This table holds calculated band gaps for 10 crystals that contain germanium. The method was LDA, run in Quantum ESPRESSO. The geometries come from an earlier relaxation with r2SCAN. One column is different: the mean atomic mass is taken from the formula, not from the calculations.

| crystal | structure | mean atomic mass (u) | band gap (eV) |
|---|---|---|---|
| In2GeS4 | I-4m2 | 61.50 | 0.00 |
| Ge3N4 | I-43d | 39.13 | 1.93 |
| CuGe4Te2Se3 | I4mm | 84.62 | 0.00 |
| CoGe2 | I4/mmm | 68.06 | 0.00 |
| HfSi2GeO8 | P3 | 36.27 | 4.48 |
| Zr3Ge3N8 | R3 | 43.12 | 2.15 |
| CoSiGe | P4/mmm | 53.22 | 0.00 |
| Si3Ge | C2/m | 39.22 | 0.43 |
| GeC | P3m1 | 42.32 | 1.83 |
| TiGe | Cmcm | 60.25 | 0.00 |

On the whole, a crystal with a higher mean atomic mass has a smaller band gap. This is a tendency, not a law. Zr3Ge3N8 is an exception. Its mean atomic mass is higher than that of Si3Ge (43.12 u against 39.22 u). Yet its band gap is larger: 2.15 eV against 0.43 eV.